## Crystals that contain oxygen: volume per atom, effective electron mass and band gap

Below are volume per atom, effective electron mass and band gap of 14 crystals that contain oxygen, calculated with PBEsol using VASP 6.6.1.

| crystal | volume per atom (Å³) | electron mass (mₑ) | band gap (eV) |
|---|---|---|---|
| SrMnSeO6 (P312) | 12.5 | 0.8 | 0.616 |
| ZrHfSe2O2 (Pmm2) | 19.5 | 0.2 | 0.653 |
| CaCdO2 (P-3m1) | 15.7 | 0.3 | 1.157 |
| BaSr3Sn4O12 (Pmm2) | 13.5 | 0.3 | 1.616 |
| CaZrAl2O6 (P4/mmm) | 9.7 | 0.6 | 1.755 |
| BaZrTi2O7 (Imma) | 12.2 | 0.8 | 2.465 |
| Ba3Sn2B6O16 (P-1) | 12.4 | 0.7 | 2.897 |
| Ba2SrCaZr4O12 (I4/mmm) | 14.3 | 0.5 | 3.189 |
| SrCaZrHfO6 (F-43m) | 13.8 | 0.5 | 3.448 |
| Ca2HfSnO6 (Fm-3m) | 13.2 | 0.4 | 3.679 |
| K2MgHfO4 (C2/m) | 13.4 | 0.8 | 3.724 |
| YSc2InO6 (R3) | 12.5 | 0.5 | 3.846 |
| Ba2SrNb2O8 (R-3m) | 16.6 | 0.4 | 4.383 |
| Ra2SrP2O8 (R-3m) | 14.7 | 0.4 | 5.168 |

Volume per atom ranges from 9.7 Å³ for CaZrAl2O6 up to 19.5 Å³ for ZrHfSe2O2. On the whole, volume per atom runs against effective electron mass: where the effective electron mass is larger, the volume per atom tends to be smaller. The trend does not hold for SrMnSeO6 and CaZrAl2O6. Although the effective electron mass of SrMnSeO6 is larger (0.8 mₑ versus 0.6 mₑ), its volume per atom is larger (12.5 Å³ versus 9.7 Å³). Measured band gaps are usually larger than those from PBEsol. Calculations of this kind do not show whether all of these crystals can be made, and some exist only on paper.